This table summarizes outward shift of the neighbours, density of states near the Fermi level, defect formation energy and maximum shift of a host atom of 12 point defects in crystals that contain niobium, as computed at the PBE level with Quantum ESPRESSO 7.5.

| crystal | crystal structure | defect | mean outward shift of neighbours (Å) | DOS within 0.4 eV of the Fermi level (states/eV per atom) | defect formation energy (eV) | max. shift of a host atom (Å) |
|---|---|---|---|---|---|---|
| NbSiC2 | R3m | Si vacancy, cell of 27 atoms | 0.37 | 0.3 | 3.3 | 0.411 |
| Ta3NbC4 | Cmmm | C vacancy (next to 1 Nb and 5 Ta), cell of 31 atoms | 0.08 | 0.3 | 0.5 | 0.100 |
| Hf3TaNb2C6 | P-3m1 | Hf vacancy (site 1 of 2), cell of 35 atoms | 0.07 | 0.3 | 6.4 | 0.069 |
| NbRu3 | Cu3Au type | Nb-on-Ru antisite, cell of 32 atoms | 0.05 | 1.1 | 1.0 | 0.143 |
| NbAlRu2 | Heusler | Ru-on-Al antisite, cell of 32 atoms | 0.04 | 0.4 | 3.3 | 0.037 |
| Ti2NbCN2 | P3m1 | Nb vacancy, cell of 23 atoms | 0.04 | 0.3 | 3.2 | 0.109 |
| Ti3NbB4 | Pm | Nb-on-Ti antisite (site 2 of 3), −2.4% biaxial strain in the (010) plane, cell of 32 atoms | 0.02 | 0.5 | 0.1 | 0.030 |
| Nb2AlC | P6_3/mmc | C vacancy, cell of 31 atoms | 0.01 | 0.4 | 2.5 | 0.019 |
| Nb4CoP | P4/mcc | Co vacancy, cell of 23 atoms | -0.02 | 1.0 | 2.7 | 0.068 |
| TiNbCo4 | F-43m | Co-on-Ti antisite, cell of 24 atoms | -0.04 | 1.5 | 1.0 | 0.163 |
| ZrTiNbN3 | I4mm | N vacancy (next to 4 Nb, 1 Ti and 1 Zr), −1% biaxial strain in the (001) plane, cell of 29 atoms | -0.06 | 0.4 | 1.8 | 0.100 |
| Nb2VCN2 | I4/mmm | N vacancy, cell of 29 atoms | -0.08 | 0.6 | 1.5 | 0.287 |

Across the set, maximum shift of a host atom spans 0.019 Å (the C vacancy in Nb2AlC) to 0.411 Å (the Si vacancy in NbSiC2). We see no systematic dependence of outward shift of the neighbours on maximum shift of a host atom here.